# Computed defect formation energy and density of states near the Fermi level for point defects in crystals that contain tantalum

This report covers 16 point defects in crystals that contain tantalum. Their defect formation energy and density of states near the Fermi level were obtained from PBE calculations carried out in GPAW and are given in the following table.

```
crystal,crystal structure,defect,defect formation energy (eV),DOS within 0.4 eV of the Fermi level (states/eV per atom)
TaNb3C4,P-6m2,"Ta-on-Nb antisite (site 2 of 2), cell of 32 atoms",0.0,0.4
Ta2VOs,Heusler,"V-on-Ta antisite, cell of 32 atoms",0.2,0.7
TaVC2,P4/mmm,"C vacancy (next to 4 Ta and 2 V), cell of 31 atoms",0.5,0.6
ZrTaB2,R-3m,"Zr-on-Ta antisite, cell of 28 atoms",0.7,0.4
ScTaMo4,F-43m,"Mo-on-Ta antisite, cell of 24 atoms",0.8,0.6
Ta5Ge3,I4/mcm,"Ta vacancy (4-fold site), cell of 31 atoms",1.4,0.4
TiTaAl4,Amm2,"Al vacancy (site 3 of 4), cell of 35 atoms",1.9,0.4
Ta4MnS8,P6_3/mmc,"Mn-on-Ta antisite (site 2 of 2), cell of 26 atoms",2.0,0.3
Ta2Si,I4/mcm,"Ta-on-Si antisite, cell of 24 atoms",2.2,0.7
TaC,P3m1,"Ta vacancy (site 1 of 5), cell of 29 atoms",3.8,0.4
Ta2Mo2CN3,P3m1,"Ta vacancy (next to 6 N), cell of 31 atoms",3.9,0.4
Ta2NbSi6,C222,"Si-on-Ta antisite, cell of 36 atoms",4.3,0.3
Ta2NbN3,Pmc2_1,"Nb vacancy, cell of 23 atoms",4.3,0.3
HfTa4C5,Immm,"C interstitial, cell of 31 atoms",4.8,0.3
ZrTa2C3,Pmmn,"Ta vacancy (site 1 of 2), cell of 23 atoms",5.8,0.3
Hf2TaC3,I4/mmm,"Ta vacancy, cell of 29 atoms",6.5,0.2
```

Of the crystals in the table, the Ta vacancy in Hf2TaC3 has the highest defect formation energy, at 6.5 eV, and the Ta-on-Nb antisite in TaNb3C4 the lowest, at 0.0 eV. The table shows a tendency for the density of states near the Fermi level to decrease as the defect formation energy increases, though not without exceptions. This does not hold for the Ta-on-Si antisite in Ta2Si and the Ta-on-Nb antisite in TaNb3C4. The defect formation energy is 2.2 eV for the Ta-on-Si antisite in Ta2Si and 0.0 eV for the Ta-on-Nb antisite in TaNb3C4, while the density of states near the Fermi level is 0.7 states/eV per atom and 0.4 states/eV per atom, so the density of states near the Fermi level of the Ta-on-Si antisite in Ta2Si is higher. The defects treated here are neutral. The energies correspond to atoms exchanged with the pure elements.